Calculated values of ionisation energy, electron affinity and band gap are given for 11 single layers. The calculations used PBE+D3(BJ) in GPAW. Structures come from an earlier relaxation with PBE.

```
crystal	ionisation energy (eV)	electron affinity (eV)	band gap (eV)
Bi2S3	6.4	5.4	1.1
Bi4TeS5	6.3	5.3	1.0
GaS	6.0	3.7	2.3
Ga3SeS2	5.9	3.8	2.2
Bi2Te3	5.4	4.5	0.9
GaTe	5.3	3.9	1.4
InTe	5.1	3.9	1.2
BiSbTe3	5.0	4.2	0.8
AlInCdSe4	5.0	4.6	0.4
AlInCdTe4	4.5	4.3	0.2
Cd2PI	4.3	3.7	0.6
```

On the whole, the ionisation energy rises with the band gap. Ga3SeS2 and Bi2S3 run against this: Ga3SeS2 has the larger band gap (2.2 eV against 1.1 eV), yet its ionisation energy is lower, 5.9 eV against 6.4 eV. Similarly, GaTe has a larger band gap than Bi4TeS5, at 1.4 eV compared with 1.0 eV, while its ionisation energy is lower, at 5.3 eV compared with 6.3 eV. The mean ionisation energy is 6.2 eV over the 4 crystals that contain sulfur and 4.9 eV over the remainder.